### The mean nearest-neighbour distance and formation energy of crystals of space group P-6m2 that contain silver, as calculated

All values in the table come from PET-OMat-S calculations in UPET, and they cover the mean nearest-neighbour distance and formation energy of 15 crystals of space group P-6m2 that contain silver.

```
crystal,mean nearest-neighbour distance (Å),formation energy (eV/atom)
Ag6TeC,2.4861,0.6697
InCu3AgBi,2.6657,0.2583
Co3Ag,2.4832,0.2460
InNi3AgBi,2.6534,0.2290
NiAg3,2.7346,0.1591
In3Ni6Cu2Ag,2.5428,0.0914
InCuAg,2.6966,0.0817
InNi2Ag,2.6012,0.0769
GaAg6Sn,2.9459,-0.0099
Al3Ag,2.8099,-0.0129
Al6CoAg,2.4955,-0.0585
Sr2AgAuBi2,3.0952,-0.6516
Sr2AgAuSb2,3.0127,-0.8104
Sr2AgAuP2,2.7929,-0.8419
Sr2AgAuAs2,2.8772,-0.8550
```

On the whole, the formation energy falls as the mean nearest-neighbour distance rises in this table. NiAg3 doesn't follow this. Its mean nearest-neighbour distance is larger than that of Al6CoAg (2.7346 Å against 2.4955 Å), yet its formation energy, 0.1591 eV/atom, is higher than the -0.0585 eV/atom of Al6CoAg. Ag6TeC and Al6CoAg have nearly the same mean nearest-neighbour distance (2.4861 Å and 2.4955 Å), but clearly different values of the formation energy: 0.6697 eV/atom against -0.0585 eV/atom.